**Calculated volume per atom and maximum zone-centre phonon frequency without LO shift of crystals of two elements**

This table covers 13 crystals of two elements. Its columns give the volume per atom and maximum zone-centre phonon frequency without LO shift, computed with CHGNet 0.3.0+D3(BJ) using the chgnet package. The mean atomic mass is the exception among the columns. It follows from the formula alone.

```
crystal,structure,mean atomic mass (u),volume per atom (Å³),"max. phonon at Γ, no LO shift (cm⁻¹)"
Bi2O3,Fd-3m,93,17.557,576.4
InS,R3m,73,26.143,234.6
GaS,P-6m2,51,20.685,297.8
InS,P-6m2,73,26.128,231.9
HgTe,zinc blende,164,35.085,71.0
GaAs,zinc blende,72,22.383,173.6
HgS,wurtzite,116,26.060,268.5
Nb2O5,P2_1/m,38,12.489,916.1
ScF3,ReO3 type,25,16.627,370.1
MgI2,CdI2 type,93,33.159,164.6
ZnTe,P6_3mc,96,28.283,163.6
CO2,Pbcn,15,15.886,2320.2
Sb2O3,Fd-3m,58,16.188,660.7
```

Now compare the volume per atom with the maximum zone-centre phonon frequency without LO shift. Crystals whose volume per atom is larger mostly have a lower maximum zone-centre phonon frequency without LO shift. This is a tendency, not a strict rule. InS (R3m) and GaAs break the pattern. The volume per atom of InS (R3m) is larger: 26.143 Å³ against 22.383 Å³. But its maximum zone-centre phonon frequency without LO shift is higher: 234.6 cm⁻¹ against 173.6 cm⁻¹. Group the crystals. The 4 that contain oxygen have a mean maximum zone-centre phonon frequency without LO shift of 1118.3 cm⁻¹. The remaining ones have a mean of 219.5 cm⁻¹. Take CO2 and Sb2O3. The volume per atom barely differs, 15.886 Å³ versus 16.188 Å³. The maximum zone-centre phonon frequency without LO shift does differ, 2320.2 cm⁻¹ versus 660.7 cm⁻¹. CO2 has the highest maximum zone-centre phonon frequency without LO shift here, 2320.2 cm⁻¹. HgTe has the lowest, 71.0 cm⁻¹.